We calculated the mean nearest-neighbour distance and band gap of 11 crystals of space group Cm with vdW-DF-cx, using SIESTA 5.4.2, and the results are listed below. The mean atomic mass does not come out of the calculations but follows from the chemical formula.

<table>
<tr><th>crystal</th><th>mean atomic mass (u)</th><th>mean nearest-neighbour distance (Å)</th><th>band gap (eV)</th></tr>
<tr><td>GeSnTe2</td><td>111.6</td><td>2.95</td><td>0.4</td></tr>
<tr><td>GaSb3Te4Se2</td><td>110.3</td><td>2.84</td><td>0.0</td></tr>
<tr><td>Ga2In2Sb3As</td><td>101.2</td><td>2.63</td><td>0.0</td></tr>
<tr><td>In4TeSeS2</td><td>91.2</td><td>2.62</td><td>0.5</td></tr>
<tr><td>TaNbWP3</td><td>91.8</td><td>2.49</td><td>0.0</td></tr>
<tr><td>MgCdS2</td><td>50.2</td><td>2.49</td><td>2.1</td></tr>
<tr><td>TaWMoP3</td><td>92.3</td><td>2.46</td><td>0.0</td></tr>
<tr><td>MnCdS2</td><td>57.9</td><td>2.43</td><td>0.6</td></tr>
<tr><td>WMoS4</td><td>68.0</td><td>2.41</td><td>0.9</td></tr>
<tr><td>VWMoS6</td><td>58.1</td><td>2.38</td><td>0.0</td></tr>
<tr><td>Ta3NbN4O4</td><td>63.0</td><td>1.95</td><td>2.0</td></tr>
</table>

Crystals with a higher mean atomic mass tend to have a larger mean nearest-neighbour distance as well, though not in every case. An example that breaks the pattern: WMoS4 (mean atomic mass 68.0 u, mean nearest-neighbour distance 2.41 Å) and MgCdS2 (mean atomic mass 50.2 u, mean nearest-neighbour distance 2.49 Å). Although the mean atomic mass of WMoS4 is higher, its mean nearest-neighbour distance is smaller. TaWMoP3 is also an exception when compared with In4TeSeS2. Its mean atomic mass is higher, 92.3 u compared with 91.2 u, while its mean nearest-neighbour distance is smaller, 2.46 Å compared with 2.62 Å.